All values in the table are calculated results: the volume per atom, density and density of states near the Fermi level of 8 crystals of three elements, obtained with optB88-vdW in SIESTA.

| crystal | structure | volume per atom (Å³) | density (g/cm³) | DOS within 0.2 eV of the Fermi level (states/eV per atom) |
|---|---|---|---|---|
| V6NiCu | Pm-3 | 12.851 | 6.9 | 1.451 |
| Zn4As2S | P4/mmm | 19.955 | 5.3 | 0.276 |
| CoNiPt2 | Cm | 13.502 | 15.6 | 1.242 |
| ScB3N4 | Imm2 | 10.485 | 2.6 | 0.176 |
| ReSnS4 | P2/m | 20.864 | 5.7 | 0.667 |
| RbHgBr3 | cubic perovskite | 34.818 | 5.0 | 0.163 |
| Li2GaIr | F-43m | 13.613 | 8.4 | 0.296 |
| ZrTi2C3 | I4/mmm | 11.324 | 5.4 | 0.137 |

For these crystals, the volume per atom does not follow the density of states near the Fermi level in any obvious way. The volume per atom ranges from 10.485 Å³ for ScB3N4 up to 34.818 Å³ for RbHgBr3.